## A table of density of states near the Fermi level and work function for films that contain nickel

Below you will find 6 films that contain nickel. Their density of states near the Fermi level and work function were calculated with PBE, and CP2K was the program used.

| crystal | crystal structure | film | DOS within 0.2 eV of the Fermi level (states/eV per atom) | work function (eV) |
|---|---|---|---|---|
| Ni4As2IBr(11-20) | – | 8 Å, Br at the surface | 0.8 | 5.167 |
| Al3NiRhIr(110) | P4mm | 6.3 Å | 0.5 | 4.889 |
| NbNi3(100) | I4/mmm | 7.3 Å | 1.0 | 4.583 |
| Al3Ni2Cu2(001) | C2/m | 11.7 Å | 0.4 | 4.413 |
| LiNi2Sn(110) | Heusler | 8.5 Å | 0.6 | 4.226 |
| LuNi2Ge2(100) | I4/mmm | 8.1 Å | 0.6 | 4.081 |

A quick scan shows that the density of states near the Fermi level ranges from 0.4 states/eV per atom for Al3Ni2Cu2(001) up to 1.0 states/eV per atom for NbNi3(100). A first guess might be that density of states near the Fermi level and work function go together, but in this table they show no clear relation.